**Calculated net spin moment per atom and density of states near the Fermi level of crystals that contain praseodymium**

For 6 crystals that contain praseodymium, the net spin moment per atom and density of states near the Fermi level were calculated with LDA, using FLEUR MaX-R8.1, and are collected in the table. The crystal structures had been relaxed beforehand with PBEsol. The mean atomic mass is derived from the chemical formula rather than from the calculations.

| crystal | structure | net moment per atom (μB) | mean atomic mass (u) | DOS within 0.2 eV of the Fermi level (states/eV per atom) |
|---|---|---|---|---|
| PrIn5Rh | P4/mmm | 0.319 | 117 | 1.7 |
| PrGaO3 | cubic perovskite | 0.400 | 52 | 2.1 |
| PrO2 | fluorite | 0.333 | 58 | 2.8 |
| Pr2SeO2 | P-3m1 | 0.800 | 79 | 3.8 |
| PrN | rock salt | 0.867 | 77 | 3.8 |
| PrAs | rock salt | 0.981 | 108 | 6.3 |

At the top of the range in net spin moment per atom stands PrAs with 0.981 μB. At the bottom stands PrIn5Rh with 0.319 μB. In general, the net spin moment per atom is larger where the density of states near the Fermi level is higher. One exception is given by PrO2 and PrGaO3, with values of density of states near the Fermi level of 2.8 states/eV per atom and 2.1 states/eV per atom and values of net spin moment per atom of 0.333 μB and 0.400 μB. Here the crystal with the higher density of states near the Fermi level, PrO2, has the smaller net spin moment per atom.